## Computed ionisation energy, surface energy and electron affinity of films that contain bismuth

The table lists ionisation energy, surface energy and electron affinity for 9 films that contain bismuth. We compute every value with PBEsol, running GPAW.

```
crystal           crystal structure    film  ionisation energy (eV)  surface energy (J/m²)  electron affinity (eV)
BiVO4(001)                   I4_1/a   5.8 Å                     7.3                   0.35                   4.668
LiBiTeSe(100)                Pmn2_1   6.7 Å                     4.9                   0.39                   4.265
AlGaInBiSb4(100)                I-4  12.8 Å                     4.9                   0.27                   4.313
Al3BiSbAs(11-20)               P3m1   8.6 Å                     4.8                   0.54                   4.177
Li2LuBiS4(010)                 C2/m   5.8 Å                     4.8                   0.96                   4.218
BiP(11-20)                      R3m  12.2 Å                     4.5                   0.54                   4.387
ZnSnBi2(11-20)                  R3m   4.6 Å                     4.5                   0.38                   4.139
InBi(110)               zinc blende   4.8 Å                     4.4                   0.29                   3.697
BiSb(11-20)                     R3m  11.1 Å                     4.4                   0.46                   4.315
```

If we plot surface energy against ionisation energy for these crystals, we get no clear pattern. The surface energy runs from 0.27 J/m² for AlGaInBiSb4(100) up to 0.96 J/m² for Li2LuBiS4(010).